Computed density of states near the Fermi level and defect formation energy for point defects in crystals that contain thorium

Below are the density of states near the Fermi level and defect formation energy of 13 point defects in crystals that contain thorium. All values were calculated with PBEsol in VASP.

| crystal | crystal structure | defect | DOS within 0.4 eV of the Fermi level (states/eV per atom) | defect formation energy (eV) |
|---|---|---|---|---|
| ThTc2Si2 | I4/mmm | Tc vacancy, +1.6% biaxial strain in the (001) plane, cell of 24 atoms | 0.8 | 1.82 |
| ThPt2Si2 | Immm | Pt vacancy, −1.2% biaxial strain in the (100) plane, cell of 24 atoms | 0.5 | 1.52 |
| ThFe2SiC | Cmcm | Th-on-Fe antisite, cell of 30 atoms | 0.7 | 3.59 |
| Th2Ni17 | P6_3/mmc | Th vacancy (20-fold site), cell of 37 atoms | 1.5 | 6.29 |
| ThAu | Cmcm | Au vacancy, +1.5% biaxial strain in the (001) plane, cell of 23 atoms | 1.1 | 2.19 |
| ThRu2 | I4_1/amd | Ru-on-Th antisite, +1% biaxial strain in the (001) plane, cell of 24 atoms | 1.2 | 2.99 |
| Th2SbN2 | I4/mmm | Th interstitial, −2% biaxial strain in the (001) plane, cell of 26 atoms | 0.2 | 4.73 |
| ThCr2Si2 | I4/mmm | Cr interstitial, cell of 26 atoms | 0.8 | 3.19 |
| ThSb2 | Cmme | Th vacancy, +1.5% biaxial strain in the (110) plane, cell of 23 atoms | 0.7 | 2.57 |
| ThIrSi3 | I4mm | Ar interstitial, −2% biaxial strain in the (001) plane, cell of 26 atoms | 0.4 | 9.55 |
| ThFe2Si2 | I4/mmm | Si vacancy, cell of 24 atoms | 0.8 | 4.38 |
| ThCr4Al8 | I4/mmm | Th-on-Al antisite (12-fold site), cell of 26 atoms | 0.8 | 2.06 |
| ThZn4 | I4/mmm | C interstitial, −1.5% biaxial strain in the (001) plane, cell of 26 atoms | 0.5 | 1.59 |

Of all entries, the density of states near the Fermi level was highest for the Th vacancy in Th2Ni17 (1.5 states/eV per atom) and lowest for the Th interstitial in Th2SbN2 (0.2 states/eV per atom). The density of states near the Fermi level and the defect formation energy did not appear to be related in any clear way here.

All defects were treated as neutral, with energies referred to exchange of atoms with the pure elements.